Using HSEsol within VASP 6.6.1, we calculated the band gaps of 14 crystals that contain indium. The results are collected in the table. The crystal structures entering these calculations had been optimized with PBE. The mean atomic mass is fixed by the chemical formula and therefore does not depend on the calculations.

| crystal | band gap (eV) | mean atomic mass (u) |
|---|---|---|
| Sc3InN4 (Cmmm) | 1.8 | 38.21 |
| In2SbAs (R3m) | 0.0 | 106.58 |
| AlIn2As3 (P3m1) | 0.7 | 80.23 |
| AlIn5Sb4P2 (P3m1) | 0.0 | 95.84 |
| ScInCu2O4 (P-3m1) | 1.9 | 43.86 |
| AlInAsP (I2_12_12_1) | 1.8 | 61.92 |
| ScInN2 (P4/mmm) | 1.3 | 46.95 |
| AlIn2SbP2 (P3m1) | 0.0 | 73.39 |
| AlInO3 (R3c) | 3.8 | 37.96 |
| AlGa3InAs5 (Imm2) | 0.9 | 72.56 |
| ScAlInN3 (P3m1) | 2.1 | 38.13 |
| AlInAg2O4 (P1) | 2.0 | 52.69 |
| LiInTe2 (I-42d) | 2.0 | 94.24 |
| In2S3 (R-3c) | 1.1 | 65.16 |

- The mean atomic mass generally runs counter to the band gap, being lower in crystals whose band gap is larger.
- This tendency is not without exceptions. Although LiInTe2 has the larger band gap (2.0 eV against 1.3 eV for ScInN2), its mean atomic mass of 94.24 u is higher than that of ScInN2, 46.95 u.
- A comparable exception arises for AlInAg2O4 and Sc3InN4. The larger band gap belongs to AlInAg2O4 (2.0 eV, compared with 1.8 eV for Sc3InN4), but the mean atomic mass of AlInAg2O4, 52.69 u, is higher than that of Sc3InN4, 38.21 u.
- For the 3 entries that contain antimony, the mean band gap amounts to 0.0 eV, as against 1.8 eV for the rest.